The table below lists the maximum zone-centre phonon frequency without LO shift, Young's modulus and basal-plane thermal expansion coefficient at 300 K of 7 crystals of space group P6_3/mmc, all calculated with PET-OMAD-S in UPET 0.3.1.

```
crystal,"max. phonon at Γ, no LO shift (cm⁻¹)",Young's modulus (GPa),basal-plane thermal expansion coefficient at 300 K (×10⁻⁶/K)
CoAgO2,647,170,9.3
InAuO2,646,106,6.6
KNbS2,396,102,14.6
Ti2Sn,289,139,11.3
KCuTe,187,48,11.5
BaAgSb,147,65,9.9
K3Sb,130,16,36.5
```

As a rough guide, the crystals whose basal-plane thermal expansion coefficient at 300 K is larger are mostly the ones whose Young's modulus is lower. The tendency does not hold for CoAgO2 and InAuO2. Although CoAgO2 has a larger basal-plane thermal expansion coefficient at 300 K (9.3 ×10⁻⁶/K against 6.6 ×10⁻⁶/K), its Young's modulus (170 GPa) is higher than that of InAuO2 (106 GPa).

Of the crystals in the table, K3Sb has the largest basal-plane thermal expansion coefficient at 300 K (36.5 ×10⁻⁶/K) and InAuO2 the smallest basal-plane thermal expansion coefficient at 300 K (6.6 ×10⁻⁶/K). A similar basal-plane thermal expansion coefficient at 300 K does not guarantee a similar Young's modulus. Ti2Sn and KCuTe sit at 11.3 ×10⁻⁶/K and 11.5 ×10⁻⁶/K, yet their Young's modulus values are 139 GPa and 48 GPa. If you separate out the 3 crystals that contain potassium, their mean basal-plane thermal expansion coefficient at 300 K is 20.9 ×10⁻⁶/K, compared with 9.3 ×10⁻⁶/K for the rest.